Calculated surface energy, mean nearest-neighbour distance and density of states near the Fermi level for films with (100) faces

For 14 films with (100) faces, I calculated the surface energy, mean nearest-neighbour distance and density of states near the Fermi level with PBEsol in Quantum ESPRESSO 7.5, and the results are in the table below.

```
crystal        crystal structure    film  surface energy (J/m²)  mean nearest-neighbour distance (Å)  DOS within 0.2 eV of the Fermi level (states/eV per atom)
InPd3(100)                I4/mmm   6.1 Å                   1.65                                2.731                                                       0.75
NbW(100)                    Cmmm  11.2 Å                   3.67                                2.699                                                       1.18
HfSi(100)                   Pnma  10.2 Å                   2.70                                2.540                                                       0.52
NbMo2(100)                  Fmmm   4.8 Å                   3.39                                2.516                                                       1.47
Al3Ni2Pt(100)               Cmmm   6.2 Å                   1.60                                2.473                                                       0.46
ZrCuSi2(100)              P4/nmm   5.5 Å                   2.15                                2.471                                                       0.54
TiSi(100)                   Pnma  16.1 Å                   2.62                                2.451                                                       0.50
CoNiCu(100)                 C2/m  18.3 Å                   2.60                                2.420                                                       1.03
MnAs(100)                   Pnma   8.1 Å                   2.03                                2.410                                                       0.61
PdPtSi2(100)              Pmn2_1   7.1 Å                   1.69                                2.376                                                       0.38
NiPdSi2(100)              Pmn2_1   8.5 Å                   1.81                                2.295                                                       0.40
Ta3WN4(100)                 Imm2   7.3 Å                   3.03                                2.117                                                       0.50
Nb2RuWN3(100)               Imm2   8.4 Å                   1.61                                2.065                                                       0.49
HfNbO4(100)                I-4m2   4.0 Å                   0.79                                1.936                                                       0.41
```

There is a tendency for a larger mean nearest-neighbour distance to come with a higher density of states near the Fermi level. HfSi(100) and CoNiCu(100) go the other way. The mean nearest-neighbour distance is 2.540 Å for HfSi(100) and 2.420 Å for CoNiCu(100), so larger for HfSi(100), but the density of states near the Fermi level of HfSi(100) is lower, 0.52 states/eV per atom against 1.03 states/eV per atom. InPd3(100) has the largest mean nearest-neighbour distance in the table, at 2.731 Å, and HfNbO4(100) the smallest, at 1.936 Å. Although HfSi(100) and NbMo2(100) are nearly matched in mean nearest-neighbour distance (2.540 Å and 2.516 Å), their density of states near the Fermi level is quite different, 0.52 states/eV per atom for HfSi(100) and 1.47 states/eV per atom for NbMo2(100).